This table reports calculated bulk modulus, net spin moment per atom and minimum optical phonon frequency for 8 crystals that contain manganese. All values come from PBEsol calculations performed in VASP.

```
crystal    structure  bulk modulus (GPa)  net moment per atom (μB)  min. optical phonon at Γ (cm⁻¹)
MnZnCl2F2       Cmmm                78.8                      0.83                               64
MgMnF4          Cmmm                98.6                      0.83                               65
MnCoIrSi       F-43m               254.8                      1.25                              203
Na2MnF6        Fm-3m                28.8                      0.33                             −110
Mn2CdSi       P4/mmm               146.7                      1.12                              115
MnCoRhGe       F-43m               219.0                      1.25                              205
MnCdCoSi        P4mm               154.3                      0.62                              111
MnFe2Si      Heusler               265.1                      0.75                              252
```

For most pairs of crystals in the table, the one with the higher bulk modulus also has the higher minimum optical phonon frequency. An exception is MnCoIrSi. Its bulk modulus (254.8 GPa) is higher than that of MnCoRhGe (219.0 GPa), yet its minimum optical phonon frequency, 203 cm⁻¹, is lower than the 205 cm⁻¹ of MnCoRhGe. Crystals that contain fluorine, 3 in number, show a mean minimum optical phonon frequency of 6 cm⁻¹, while the others show 177 cm⁻¹. Among the crystals in the table, MnFe2Si has the highest minimum optical phonon frequency, at 252 cm⁻¹, and Na2MnF6 has the lowest minimum optical phonon frequency, at −110 cm⁻¹. As is customary, the table reports imaginary phonon frequencies as negative values. A structure with one or more of these is not stable in the form given.